### Maximum atomic spin moments of crystals of four elements

This table gives calculated maximum atomic spin moments of 10 crystals of four elements. The calculations were done with revPBE in SIESTA. Before these calculations, the structures were relaxed with PBE. Unlike the other values, the mean atomic mass comes directly from the formula.

```
crystal,max. spin moment of an atom (μB),mean atomic mass (u)
MgMn5Se3S3 (P3m1),4.639,53
La2AlFeO6 (C2/m),4.035,46
MnFeSb2O6 (R3),3.656,45
MnFeNi2Ge2 (P-6m2),3.048,62
SrCaFe2O6 (P4/mmm),3.029,34
Fe2Co3Ni2Pt (R3m),2.797,75
TiV2RuO6 (R3),1.726,35
Li2NbV3O8 (R-3m),1.694,28
HfTi2VO8 (Cmm2),0.934,38
NiAuPdPt (Cm),0.804,139
```

Across these crystals, the maximum atomic spin moment varies without a clear dependence on the mean atomic mass. MgMn5Se3S3 and NiAuPdPt mark the two ends of the range in maximum atomic spin moment, with 4.639 μB and 0.804 μB. The 3 crystals that contain vanadium have a mean maximum atomic spin moment of 1.451 μB, the others one of 3.144 μB.